The table lists band gap, density, effective hole mass and mean nearest-neighbour distance for 9 crystals that contain zirconium. All values were calculated at the PBE level with GPAW 26.7.0.

```
crystal	band gap (eV)	density (g/cm³)	hole mass (mₑ)	mean nearest-neighbour distance (Å)
ZrHfS4 (Pmmn)	0.830	5.332	0.4	2.545
ZrSnO3 (P4mm)	1.391	5.801	0.5	2.100
ZrHfPb2O6 (P4mm)	2.197	8.771	0.6	2.151
ZrHfTiO6 (P3m1)	1.879	7.251	0.7	2.128
ZrGeO3 (Amm2)	2.510	4.880	0.9	1.956
Zr3SiGe2N8 (C2)	1.570	5.186	0.9	1.873
ZrSnPb2O6 (I4/m)	2.312	8.485	0.9	2.201
BaZr2TiPb2O9 (P3m1)	2.604	7.236	1.7	2.136
Zr3GeO8 (I-42m)	4.048	5.876	2.0	1.962
```

Crystals with a larger effective hole mass mostly have a larger band gap as well. Zr3SiGe2N8 breaks the pattern when set beside ZrHfPb2O6. Its effective hole mass is larger (0.9 mₑ against 0.6 mₑ). Its band gap, however, is smaller (1.570 eV against 2.197 eV).